Using VASP 6.6.1 at the r2SCAN+rVV10 level, I obtained the density of states near the Fermi level and work function of 6 sheets that contain selenium, as listed below. I took the crystal structures from earlier relaxations with PBE+D3(BJ).

| crystal | form | DOS within 0.2 eV of the Fermi level (states/eV per atom) | work function (eV) |
|---|---|---|---|
| ReSeS | 4 layers | 0.6 | 4.36 |
| ReMoSe4 | 2 layers | 0.4 | 4.36 |
| Hf2TaSe4S2 | 2 layers | 0.3 | 5.13 |
| TiSnSe4 | 3 layers | 0.2 | 5.89 |
| CuSe | 2 layers | 0.4 | 5.13 |
| Zr2Sn2Se7S | single layer | 0.1 | 6.09 |

The density of states near the Fermi level ranges from 0.1 states/eV per atom for Zr2Sn2Se7S up to 0.6 states/eV per atom for ReSeS. In most cases, the crystal with the larger work function has the lower density of states near the Fermi level.